**Maximum atomic orbital moment, maximum atomic spin moment and density of states near the Fermi level in a set of crystals of two elements**

This table covers maximum atomic orbital moment, maximum atomic spin moment and density of states near the Fermi level for 13 crystals of two elements. The numbers come from calculations. They were run in VASP with PBEsol+SOC. The crystal structures were relaxed beforehand with r2SCAN. The mean atomic mass comes straight from the chemical formula. It is not part of the calculations.

```
crystal	structure	max. orbital moment of an atom (μB)	max. spin moment of an atom (μB)	mean atomic mass (u)	DOS within 0.2 eV of the Fermi level (states/eV per atom)
VO2	P4_2/mnm	0.02	1.03	27.6	0.5
VO2	rutile	0.02	1.03	27.6	0.5
V2O3	R-3c	0.02	1.15	30.0	0.7
TiAl5	R32	0.00	0.24	30.5	0.7
Fe2O3	R-3c	0.07	3.23	31.9	1.3
Fe7Ni2	P-31m	0.07	2.58	56.5	0.9
Co7Ni2	P-31m	0.07	1.69	58.9	1.1
TiCu3	Cu3Au type	0.01	0.59	59.6	1.4
Fe3Ge	P6_3/mmc	0.06	2.19	60.0	0.7
Ni7W	Fm-3m	0.03	0.27	74.3	1.2
FeSn	P6/mmm	0.07	2.04	87.3	0.8
VPt	CsCl type	0.08	1.55	123.0	1.7
VAu3	Cu3Au type	0.05	2.46	160.5	0.9
```

Fe2O3 has the largest maximum atomic spin moment in the table, at 3.23 μB. TiAl5 has the smallest, at 0.24 μB. A larger maximum atomic spin moment mostly goes with a larger maximum atomic orbital moment. The link is not strict. An exception is VAu3 compared with VPt. Its maximum atomic spin moment is larger: 2.46 μB versus 1.55 μB. Its maximum atomic orbital moment is smaller: 0.05 μB versus 0.08 μB.